Here we turn to 12 crystals that contain aluminium. Their density, formation energy and mean nearest-neighbour distance, as listed in the table, come from calculations with PET-OMat-S performed in UPET 0.3.1. Only the mean atomic mass is independent of the calculations. It is obtained from the formula of each crystal.

```
crystal	density (g/cm³)	formation energy (eV/atom)	mean atomic mass (u)	mean nearest-neighbour distance (Å)
Al3GaB2N6 (P31m)	3.9	-1.029	21	1.71
ScAlIn2N4 (Cm)	5.2	-0.700	45	2.02
HfAl2WN4 (P3m1)	9.8	-0.852	59	2.09
HfAlWC (P-6m2)	11.3	-0.417	100	2.35
Al2Ga3P5 (I-4m2)	3.3	-0.504	42	2.38
Al6As5P (Pm)	3.4	-0.502	47	2.45
AlGa2InAs4 (Amm2)	4.8	-0.324	73	2.51
Al6Ni4CuPt (Pm)	7.1	-0.635	55	2.51
Al3In3Sb2AsP3 (P31m)	4.3	-0.212	70	2.56
Al6CoIr5 (Cmmm)	12.2	-0.898	98	2.56
Al2CoAg (P4/mmm)	6.5	-0.328	55	2.57
TaAl (P4/mmm)	10.3	-0.226	104	2.82
```

- At the upper end of the density values stands Al6CoIr5 with 12.2 g/cm³. The lower end is held by Al2Ga3P5, with 3.3 g/cm³.
- The table shows a general tendency for the mean atomic mass to rise with the density, even if individual crystals depart from it.
- Counter to this trend, the density of Al6Ni4CuPt (7.1 g/cm³) is higher than that of AlGa2InAs4 (4.8 g/cm³), and yet the mean atomic mass of Al6Ni4CuPt (55 u) is lower than that of AlGa2InAs4 (73 u).
- Heavier atoms would by themselves make AlGa2InAs4 denser than Al6Ni4CuPt. The volume per atom, however, is 25.2 Å³ for AlGa2InAs4 and only 12.7 Å³ for Al6Ni4CuPt, and because density is mass over volume per atom, the larger volume gives AlGa2InAs4 the lower density.
- The 3 crystals that contain phosphorus have a mean density of 3.7 g/cm³, compared with 7.9 g/cm³ for the rest.